### Calculated defect formation energy and maximum shift of a host atom of carbon interstitials

Table 1 gives calculated values of defect formation energy and maximum shift of a host atom for 16 carbon interstitials. The calculations used PBEsol and were run in GPAW.

| crystal | crystal structure | defect | defect formation energy (eV) | max. shift of a host atom (Å) |
|---|---|---|---|---|
| Zr2Al | I4/mcm | C interstitial, −0.8% biaxial strain in the (001) plane, cell of 25 atoms | -0.438 | 0.2 |
| Ge3C | P6_3mc | C interstitial, cell of 33 atoms | 0.383 | 0.7 |
| BaIr2B2 | I4/mmm | C interstitial, cell of 26 atoms | 0.491 | 0.5 |
| Hf4BC3 | Pm-3m | C interstitial, cell of 33 atoms | 0.735 | 2.2 |
| ScNbSi4 | I4/mmm | C interstitial, cell of 25 atoms | 1.192 | 0.6 |
| Nb3Ge | Pm-3n | C interstitial, cell of 33 atoms | 1.217 | 0.5 |
| TiSi4C5 | R3m | C interstitial, cell of 41 atoms | 1.481 | 0.4 |
| TiH2 | fluorite | C interstitial, cell of 49 atoms | 1.855 | 0.1 |
| YSc3B8 | P6/mmm | C interstitial, cell of 25 atoms | 2.560 | 0.4 |
| YNbSi4 | Amm2 | C interstitial, cell of 31 atoms | 2.760 | 0.2 |
| Ge | Ia-3 | C interstitial, cell of 33 atoms | 2.894 | 0.7 |
| Rb2SbBr6 | Fm-3m | C interstitial, cell of 37 atoms | 3.554 | 1.4 |
| WB | Cmcm | C interstitial, cell of 29 atoms | 4.146 | 0.5 |
| RhB | NiAs type | C interstitial, cell of 33 atoms | 4.740 | 0.3 |
| Si5SnC6 | Cm | C interstitial, cell of 25 atoms | 5.585 | 0.5 |
| SiC | R3m | C interstitial, cell of 41 atoms | 6.596 | 0.6 |

The defect formation energy and the maximum shift of a host atom do not appear to be related in any clear way in these data. The defect formation energy ranges from -0.438 eV for the C interstitial in Zr2Al to 6.596 eV for the C interstitial in SiC. Each defect is taken as neutral. Its energy is defined for atoms exchanged with the pure elements.